Density and elastic constant C12 of crystals that contain sulfur

MACE-MPA-0 calculations in MACE 0.3.16 supplied the density and elastic constant C12 of the 11 crystals that contain sulfur in the following table.

```
crystal    structure  density (g/cm³)  C12 (GPa)
Sn3PbS4         R-3m            5.599       35.4
Zn2SeS         P-4m2            4.575       27.6
NbBS4       I4_1/amd            3.615       48.0
BaRuSO2       P4/mmm            5.943      165.2
GeSnS2          R-3m            4.699       39.6
Cu2ZnSnS4      I-42m            4.469       59.4
Ge4SeS7          R3m            4.050       37.5
Mg3PbS4          R3m            3.260       45.6
TaS           I4_1md           11.626      199.2
YS         rock salt            4.726       26.3
ZnCr4FeS8      F-43m            3.884       51.5
```

TaS shows the highest elastic constant C12 in the table (199.2 GPa), YS the lowest (26.3 GPa). The elastic constant C12 and the density show no evident connection here.